# Crystals of space group P1 that contain sulfur: shear modulus, Poisson's ratio, lattice parameter b and longitudinal speed of sound

For 7 crystals of space group P1 that contain sulfur, shear modulus, Poisson's ratio, lattice parameter b and longitudinal speed of sound were computed with PET-MAD-S 1.6+D3(BJ), using UPET, and are collected below.

```
crystal        shear modulus (GPa)  Poisson's ratio   b (Å)  longitudinal speed of sound (km/s)
GeSnTe3S                        13            0.234  6.0505                               2.650
GeSnTeS3                        13            0.254  5.8827                               3.075
Rb4B4Se5S7                      10            0.299  7.1287                               3.193
Al4Cu4Te3SeS4                   30            0.313  5.5817                               4.880
Al2Cu2TeSeS2                    30            0.316  5.5224                               4.992
Al4Cu4TeSe3S4                   31            0.320  5.4779                               5.130
Zn2Cd4Te5S                      17            0.334  7.5680                               3.449
```

Sorting by shear modulus roughly reverses the order by lattice parameter b, with a higher shear modulus usually meaning a smaller lattice parameter b. Compared with GeSnTe3S, Zn2Cd4Te5S has a higher shear modulus, 17 GPa against 13 GPa, and nevertheless a larger lattice parameter b, 7.5680 Å against 6.0505 Å. Among the 3 crystals that contain copper, the mean lattice parameter b comes to 5.5273 Å, while the others have a mean of 6.6575 Å. Looking down the lattice parameter b column, the values run from 5.4779 Å for Al4Cu4TeSe3S4 to 7.5680 Å for Zn2Cd4Te5S.